**Crystals of space group R3m: density of states near the Fermi level, mean nearest-neighbour distance and density**

Calculations with PBE, run in the unnamed code, provide the density of states near the Fermi level, mean nearest-neighbour distance and density of the 15 crystals of space group R3m listed below. The mean atomic mass given in the table is derived from the composition rather than from the calculations.

\begin{tabular}{lrrrr}
\hline
crystal & mean atomic mass (u) & DOS within 0.2 eV of the Fermi level (states/eV per atom) & mean nearest-neighbour distance (Å) & density (g/cm³) \\
\hline
VBC2 & 21 & 0.095 & 1.7414 & 3.97 \\
Si4Ge2SnC3 & 41 & 0.126 & 2.0745 & 4.35 \\
Al2B2Sb3As & 64 & 0.087 & 2.3943 & 4.69 \\
Mg2CoGeO4 & 31 & 0.370 & 2.1572 & 4.82 \\
Si3Ge2Sn2C3 & 50 & 0.117 & 2.1067 & 4.86 \\
Si5Pb3 & 95 & 0.102 & 2.5118 & 5.65 \\
SrNb3C6 & 44 & 0.387 & 1.7271 & 5.70 \\
GaInFeO4 & 43 & 0.427 & 2.0098 & 5.89 \\
CdSnTe3 & 123 & 0.562 & 3.0041 & 6.60 \\
Zr2HfNb2N5 & 62 & 0.362 & 2.2442 & 8.91 \\
TaNb3C3 & 71 & 0.350 & 2.2003 & 9.41 \\
HfTa2Nb2Ge5 & 109 & 0.524 & 2.6279 & 9.74 \\
HfTa2Nb2C5 & 79 & 0.294 & 2.2456 & 11.37 \\
Fe2Co3Pt3 & 109 & 1.038 & 2.5587 & 13.61 \\
Co3Cu2Pt3 & 111 & 0.768 & 2.5665 & 13.86 \\
\hline
\end{tabular}

The density is highest for Co3Cu2Pt3, with 13.86 g/cm³, and lowest for VBC2, with 3.97 g/cm³. As a rule, those crystals whose mean atomic mass is higher also have a density that is higher. Not every pair follows the trend. Al2B2Sb3As, whose mean atomic mass is higher than that of GaInFeO4 (64 u versus 43 u), has a density of 4.69 g/cm³, which is lower than the 5.89 g/cm³ found for GaInFeO4. Al2B2Sb3As has heavier atoms than GaInFeO4 yet is less dense. The larger volume per atom, 22.830 Å³ against 12.251 Å³, accounts for this. A further counterexample is provided by Si5Pb3 and Zr2HfNb2N5. Although the mean atomic mass of Si5Pb3 is higher (95 u against 62 u), its density is lower, at 5.65 g/cm³ as opposed to 8.91 g/cm³ for Zr2HfNb2N5. Although its atoms are heavier, Si5Pb3 is the less dense of the two because they take up more room, with a volume per atom of 28.012 Å³ against 11.501 Å³ for Zr2HfNb2N5. A similar mean atomic mass does not imply a similar density: HfTa2Nb2Ge5 and Co3Cu2Pt3 have mean atomic masses of 109 u and 111 u but densities of 9.74 g/cm³ and 13.86 g/cm³.